The table below collects the band gaps for 9 crystals that contain oxygen, computed with LDA in VASP. Just so it's clear where the structures come from, they had been relaxed with PBEsol beforehand, not with the method used for these values. One column doesn't come from the calculations at all. The mean atomic mass follows directly from each formula.

| crystal | structure | band gap (eV) | mean atomic mass (u) |
|---|---|---|---|
| V2FeO6 | C2/m | 0.0 | 28.19 |
| Zn3CdHg2O6 | Cm | 0.2 | 67.14 |
| Ba2In2O5 | Pmm2 | 0.4 | 64.92 |
| MgNiO2 | R-3m | 0.7 | 28.75 |
| TiWO5 | Pmn2_1 | 0.9 | 44.53 |
| Y2TeO2 | I4/mmm | 1.0 | 67.48 |
| SiGe3O8 | C2/m | 2.3 | 31.16 |
| HfTiO4 | Pmc2_1 | 2.7 | 48.39 |
| LaScSi2O7 | C2 | 4.6 | 32.00 |

If we look down the band gap column, LaScSi2O7 has the largest band gap, 4.6 eV, while V2FeO6 has the smallest band gap, 0.0 eV. Sorting these crystals by band gap tells us nothing clear about their mean atomic mass. Band gaps from LDA usually come out smaller than measured ones.